The density, minimum optical phonon frequency and mean nearest-neighbour distance of 13 crystals that contain antimony in this table come from PET-MAD-S 1.6 calculations in UPET 0.3.1.

| crystal | structure | density (g/cm³) | min. optical phonon at Γ (cm⁻¹) | mean nearest-neighbour distance (Å) |
|---|---|---|---|---|
| B2SbP | P3m1 | 4.902 | 153.14 | 2.041 |
| Ba2InSbO6 | P4/mmm | 6.972 | 86.68 | 2.185 |
| AlB3Sb2P2 | Amm2 | 4.535 | 73.79 | 2.127 |
| La5Sb3 | P6_3/mcm | 6.627 | 55.83 | 3.259 |
| Al2GaBSb4 | Cm | 4.932 | 55.44 | 2.481 |
| Al3Ga2InSb6 | Cm | 4.889 | 40.09 | 2.675 |
| In3SbAs2 | P3m1 | 5.590 | 37.05 | 2.667 |
| Rb3Sb | P6_3/mmc | 3.162 | 31.79 | 3.716 |
| Sc2GaB3Sb6 | P3m1 | 5.423 | -28.21 | 2.428 |
| Na4VSbAs4 | I222 | 3.496 | -38.45 | 2.635 |
| AlB3Sb2N2 | Cm | 5.215 | -47.97 | 1.769 |
| GeSb2Te4 | I-4m2 | 6.165 | -117.74 | 3.000 |
| Al3In2Sb4N | R3m | 4.914 | -185.32 | 2.497 |

Between the density and the minimum optical phonon frequency of these crystals no clear connection appears. Of all crystals here, Ba2InSbO6 has the highest density and Rb3Sb the lowest. For B2SbP and Al3In2Sb4N the density is close, 4.902 g/cm³ and 4.914 g/cm³, while the minimum optical phonon frequency is clearly apart, 153.14 cm⁻¹ and -185.32 cm⁻¹. A negative frequency in the table marks an imaginary mode. Such a mode means the structure is unstable as given.